# Nitrogen-doped crystals, calculated maximum gap near the Fermi level, distance to the site's neighbours and maximum atomic spin moment

Below are maximum gap near the Fermi level, distance to the site's neighbours and maximum atomic spin moment of 6 nitrogen-doped crystals. We calculated them with the unnamed plane-wave code at the PBEsol level.

```
crystal   crystal structure                            defect  max. gap near the Fermi level (eV)  mean distance to neighbours (Å)  max. spin moment of an atom (μB)
Cs2O                   Pnnm         N-doped, cell of 24 atoms                               0.326                             2.85                             0.859
Ga2O3                  C2/m         N-doped, cell of 30 atoms                               1.107                             1.93                             0.590
WS2                       –  N-doped, sheet, cell of 36 atoms                               1.458                             2.00                             0.215
Y2Ti2O7               Fd-3m         N-doped, cell of 44 atoms                               1.936                             1.95                             0.498
Y2TaNbO8                 P1         N-doped, cell of 24 atoms                               1.996                             2.26                             0.467
Al3GaO6                  Cm         N-doped, cell of 40 atoms                               3.176                             1.99                             0.452
```

N-doped Al3GaO6 has the largest maximum gap near the Fermi level here (3.176 eV). N-doped Cs2O has the smallest (0.326 eV). In this table, the maximum atomic spin moment tends to drop as the maximum gap near the Fermi level rises. The tendency does not hold for N-doped Y2TaNbO8 compared with N-doped WS2. N-doped Y2TaNbO8 has the larger maximum gap near the Fermi level, 1.996 eV against 1.458 eV. Its maximum atomic spin moment of 0.467 μB is still larger than the 0.215 μB of N-doped WS2.